Mean nearest-neighbour distance and minimum direct gap for a set of crystals that contain oxygen

The mean nearest-neighbour distance and minimum direct gap of 17 crystals that contain oxygen were computed with VASP, using MS-B86bl, and are shown in the following table. Unlike the other columns, the mean atomic mass is taken from the formula, not from the calculations.

```
crystal    structure  mean nearest-neighbour distance (Å)  mean atomic mass (u)  minimum direct gap (eV)
YGaCO         P6_3mc                                2.073                  46.7                    2.638
SiGe6O8        F-43m                                1.834                  39.5                    3.023
ZnO         P4_2/mnm                                1.968                  40.7                    0.891
Si3GeO8         Pmmm                                1.791                  23.7                    4.316
SiPb6O8        F-43m                                2.019                  93.3                    2.585
HfO2            Pnma                                2.136                  70.2                    3.692
TiSi3O8         Pmmm                                1.797                  21.7                    1.428
SiO2          C222_1                                1.616                  20.0                    6.269
MgCd2O3         P3m1                                2.104                  49.5                    0.490
TeO3            R-3c                                1.943                  43.9                    1.456
MgZn2O3         P3m1                                1.992                  33.8                    1.389
YScCO         P6_3mc                                2.188                  40.5                    1.541
BeO      zinc blende                                1.659                  12.5                    7.853
BeO         P4_2/mnm                                1.629                  12.5                    7.576
Si3SnO8         Pmmm                                1.811                  27.6                    3.358
TiZnO3           R-3                                1.928                  32.2                    3.325
YCuO2       P6_3/mmc                                1.948                  46.1                    2.887
```

Of the crystals in the table, YScCO has the largest mean nearest-neighbour distance (2.188 Å) and SiO2 the smallest (1.616 Å). There is a tendency for the mean atomic mass to be higher when the mean nearest-neighbour distance is larger. The tendency does not hold for YScCO and SiPb6O8. With 2.188 Å against 2.019 Å, YScCO has the larger mean nearest-neighbour distance, but with 40.5 u against 93.3 u, its mean atomic mass is lower. Likewise, MgZn2O3 does not follow the tendency when set beside TeO3. Although MgZn2O3 has a larger mean nearest-neighbour distance than TeO3 (1.992 Å and 1.943 Å), its mean atomic mass is lower, at 33.8 u against 43.9 u for TeO3.